## Comparing minimum direct gap, volume per atom and effective electron mass across crystals that contain lanthanum

To get a feel for how such data can be read, we start from a table of 17 crystals that contain lanthanum. Their minimum direct gap, volume per atom and effective electron mass were calculated with PBEsol in VASP. Calculations like these cannot tell us whether every one of these crystals can actually be made, and some of them exist only on paper.

| crystal | structure | minimum direct gap (eV) | volume per atom (Å³) | electron mass (mₑ) |
|---|---|---|---|---|
| K3LaBr6 | Fm-3m | 3.766 | 41.9 | 0.4 |
| LaSc2S4I | P4/mmm | 0.684 | 29.8 | 0.8 |
| LaAuSe2 | Pnnm | 1.409 | 27.3 | 0.3 |
| LaLuS3 | Pnma | 2.089 | 23.5 | 1.0 |
| RbLaO2 | R-3m | 3.350 | 19.3 | 0.7 |
| LaScO3 | P-6m2 | 1.921 | 18.3 | 0.5 |
| La2Lu2N3F3 | Pm | 1.965 | 15.4 | 0.7 |
| La3AlO6 | R32 | 3.588 | 15.0 | 0.6 |
| NaLaTa2O7 | P4/mmm | 2.263 | 14.8 | 0.5 |
| Ba2LaAsO6 | Fm-3m | 3.772 | 14.8 | 0.5 |
| La3GeN3O2 | Fmm2 | 2.068 | 14.4 | 0.8 |
| LaYIn2O6 | P4/mmm | 2.060 | 13.8 | 0.6 |
| La2YAlO6 | P4/mmm | 1.700 | 13.2 | 0.6 |
| LiLaSn2O6 | I-42m | 2.174 | 12.6 | 0.3 |
| LaScZnO4 | I4mm | 1.463 | 12.5 | 0.7 |
| CaLaAlO4 | I4mm | 3.371 | 11.9 | 0.6 |
| La3YAl4O12 | Im-3m | 3.322 | 10.5 | 0.5 |

Knowing the minimum direct gap of a crystal in this table does not tell us much about its volume per atom, since the two show no clear relation here. If we sort the table by volume per atom, K3LaBr6 comes out on top with 41.9 Å³, and La3YAl4O12 sits at the bottom with 10.5 Å³.